Calculated change in volume per atom and distance to the site's neighbours for a set of point defects in crystals that contain selenium

For 13 point defects in crystals that contain selenium, the change in volume per atom and distance to the site's neighbours given here were obtained from calculations with SevenNet-l3i5+D3(BJ), performed in SevenNet.

```
crystal      crystal structure                                                                defect  change in volume (%)  mean distance to neighbours (Å)
SiSe2                     Ibam                       12.5% Al, +1% biaxial strain in the (100) plane                 −2.75                           2.4124
Ga4TeSe3                  P3m1                                                              16.7% As                  0.11                           2.4304
ZrHfSe2S2                P-3m1                                             V-doped, cell of 24 atoms                 −2.98                           2.4631
WSeS                      P3m1                                                              8.33% As                 −0.15                           2.5201
Ga2In2TeSe3               P3m1                                                               16.7% P                 −1.37                           2.5376
Hf2Se3S                   P3m1                                            Ta-doped, cell of 24 atoms                 −1.98                           2.5595
ZnBeSe2                   P3m1                                            Br-doped, cell of 36 atoms                  1.11                           2.5619
Zn2SeS                   P-4m2     Cl-doped, +3% biaxial strain in the (001) plane, cell of 32 atoms                  0.12                           2.5873
Mg3SeS2                   P3m1                                            Au-doped, cell of 24 atoms                  0.07                           2.5934
In2TeSe                    R3m                                            As-doped, cell of 28 atoms                 −0.87                           2.6691
Mo2Se3S                   P3m1                                             I-doped, cell of 36 atoms                  2.57                           2.7033
GaSe                  P6_3/mmc  Br-doped, +2.4% biaxial strain in the (0001) plane, cell of 32 atoms                  0.64                           2.7120
ZnCdTeSe                  Pmm2                                                              12.5% Bi                  1.97                           2.7906
```

The largest change in volume per atom in the table belongs to I-doped Mo2Se3S, with 2.57 %. The smallest change in volume per atom is that of V-doped ZrHfSe2S2, with −2.98 %. A larger distance to the site's neighbours is, for the most part, accompanied by a larger change in volume per atom. One deviation concerns Ta-doped Hf2Se3S and Ga4TeSe3 with 16.7% As. The distance to the site's neighbours is larger for Ta-doped Hf2Se3S, at 2.5595 Å against 2.4304 Å, but the change in volume per atom of Ta-doped Hf2Se3S, −1.98 %, is smaller than that of Ga4TeSe3 with 16.7% As, 0.11 %. For Ta-doped Hf2Se3S the distance to the site's neighbours is 2.5595 Å and for Br-doped ZnBeSe2 it is 2.5619 Å, almost the same value, while the change in volume per atom amounts to −1.98 % for the former and 1.11 % for the latter. On average, the change in volume per atom is 1.07 % for the 3 crystals that contain zinc and −0.67 % for the others.